**Substitution energy and change in volume per atom for a set of chromium-doped crystals that contain tin**

The table lists substitution energy and change in volume per atom for 6 chromium-doped crystals that contain tin. All values were obtained from PBEsol calculations in VASP 6.6.1.

| crystal | crystal structure | defect | substitution energy (eV) | change in volume (%) |
|---|---|---|---|---|
| ZnCdSn2O6 | R3 | Cr-doped, cell of 40 atoms | 0.146 | -1.6 |
| SnSeS | Imma | Cr-doped, cell of 24 atoms | -0.074 | -2.7 |
| Si2SnN4 | Pm | Cr-doped, cell of 28 atoms | 2.981 | 1.5 |
| Cu2ZnSnS4 | I-4 | Cr-doped, cell of 32 atoms | 0.077 | -2.4 |
| Nb3Sn | Pm-3n | Cr-doped, cell of 32 atoms | 0.751 | -1.0 |
| SnO2 | Pa-3 | Cr-doped, cell of 24 atoms | 0.460 | -2.8 |

Crystals with a higher substitution energy tend to have a larger change in volume per atom as well. An exception is Cr-doped SnO2, whose substitution energy of 0.460 eV exceeds that of Cr-doped Cu2ZnSnS4 (0.077 eV), yet whose change in volume per atom (-2.8 %) is smaller than that of Cr-doped Cu2ZnSnS4 (-2.4 %). Changes in volume per atom range from -2.8 % for Cr-doped SnO2 to 1.5 % for Cr-doped Si2SnN4.

The defects considered are neutral. Their energies are given for atoms exchanged with the pure elements.